## Table of band gaps for crystals of space group Pnma that contain oxygen

The table lists band gaps for 6 crystals of space group Pnma that contain oxygen, calculated with WC in SIESTA. Before these runs, each structure was relaxed with PBE. Mean atomic mass is not a calculated result. It follows from the formula.

```
crystal,band gap (eV),mean atomic mass (u)
TiO2,2.87,26.6
HfSeO5,2.58,48.2
LiTaO3,2.35,47.2
YCrO3,1.07,37.8
SnSeO5,0.00,39.7
VSeO5,0.00,30.0
```

The 3 crystals that contain selenium have a mean band gap of 0.86 eV, the rest 2.10 eV. Sorting by band gap gives no clear trend in mean atomic mass.